### Young's modulus and mean nearest-neighbour distance calculated for crystals of space group Imma

The 11 crystals of space group Imma in the table below were treated with SevenNet-0 in SevenNet, and their calculated Young's modulus and mean nearest-neighbour distance are listed.

| crystal | Young's modulus (GPa) | mean nearest-neighbour distance (Å) |
|---|---|---|
| LiCuAg | 58.5 | 2.66 |
| LiCuPd | 82.8 | 2.60 |
| SrNiPt | 85.6 | 2.85 |
| LiCuPt | 104.7 | 2.61 |
| HfTaW | 107.2 | 2.85 |
| TiMnCo | 126.5 | 2.45 |
| AlInCdO4 | 136.7 | 2.03 |
| Sn2BiSbO7 | 172.2 | 2.15 |
| MnCoNiPt | 178.8 | 2.59 |
| CaTa2SnO7 | 202.9 | 2.08 |
| Zr2CO | 225.5 | 2.31 |

In general, the mean nearest-neighbour distance tends to be smaller where the Young's modulus is higher. HfTaW and LiCuPd depart from this pattern: with 107.2 GPa against 82.8 GPa, HfTaW has the higher Young's modulus, yet its mean nearest-neighbour distance of 2.85 Å is larger than the 2.60 Å found for LiCuPd. Zr2CO and AlInCdO4 likewise run against the trend, since Zr2CO has the higher Young's modulus (225.5 GPa against 136.7 GPa) but a larger mean nearest-neighbour distance (2.31 Å against 2.03 Å).